Crystals of space group Cm that contain selenium and their density of states near the Fermi level, formation energy, degree of spin polarisation near the Fermi level and net spin moment per atom

All entries are calculated values: the density of states near the Fermi level, formation energy, degree of spin polarisation near the Fermi level and net spin moment per atom of 6 crystals of space group Cm that contain selenium, computed with PBEsol using GPAW.

```
crystal,DOS within 0.2 eV of the Fermi level (states/eV per atom),formation energy (eV/atom),degree of spin polarisation (%),net moment per atom (μB)
Fe3Ag3Se4,1.001,0.09,45,0.99
Fe3Ni3Se4,0.930,-0.07,45,0.89
Ti2FeTe3Se,0.858,-0.64,20,0.26
Fe3Cu3Se4,0.678,0.00,34,0.61
NbVSe5,0.422,-0.33,46,0.11
Ti2FeSeO3,0.303,-1.95,89,0.28
```

The largest net spin moment per atom in the table belongs to Fe3Ag3Se4 (0.99 μB), the smallest net spin moment per atom to NbVSe5 (0.11 μB). Density of states near the Fermi level and net spin moment per atom are positively correlated in this set: crystals whose density of states near the Fermi level is higher mostly have a larger net spin moment per atom. Compared with Fe3Cu3Se4, Ti2FeTe3Se combines a higher density of states near the Fermi level (0.858 states/eV per atom versus 0.678 states/eV per atom) with a smaller net spin moment per atom (0.26 μB versus 0.61 μB), contrary to the tendency stated above.